## Table of volume per atom, density and formation energy for crystals of space group C2/m

For 12 crystals of space group C2/m we calculated volume per atom, density and formation energy with PET-MAD-S 1.6, using UPET 0.3.1, and collected the results in the table. The column for mean atomic mass is taken from the formula, not from the calculations.

| crystal | volume per atom (Å³) | mean atomic mass (u) | density (g/cm³) | formation energy (eV/atom) |
|---|---|---|---|---|
| Y3InN4 | 14.18 | 54.70 | 6.404 | −1.50 |
| Li2Au5 | 16.49 | 142.68 | 14.369 | −0.30 |
| Ti5C2N3 | 9.82 | 30.54 | 5.164 | −1.66 |
| Zr2CN | 12.61 | 52.12 | 6.863 | −1.58 |
| Al4Ag | 16.15 | 43.16 | 4.436 | 0.00 |
| Sc3Al2N5 | 10.17 | 25.89 | 4.228 | −1.83 |
| La5AsN4 | 20.14 | 82.55 | 6.806 | −1.58 |
| Cs2SiSe4 | 36.39 | 87.11 | 3.975 | −1.05 |
| Ge4Sn3Te7 | 29.18 | 109.99 | 6.260 | −0.12 |
| Sr2LaTaAs4 | 26.33 | 99.35 | 6.266 | −1.18 |
| BiSbTe4 | 33.43 | 140.19 | 6.963 | −0.07 |
| HfNbAl6 | 16.38 | 54.16 | 5.492 | −0.44 |

The volume per atom and the mean atomic mass tend to rise together: a larger volume per atom usually comes with a higher mean atomic mass. An exception appears with Cs2SiSe4 (volume per atom 36.39 Å³, mean atomic mass 87.11 u) and Li2Au5 (volume per atom 16.49 Å³, mean atomic mass 142.68 u): the crystal with the larger volume per atom, Cs2SiSe4, has the lower mean atomic mass. A close match in volume per atom does not mean a close mean atomic mass: Li2Au5 (16.49 Å³, 142.68 u) and HfNbAl6 (16.38 Å³, 54.16 u) show this.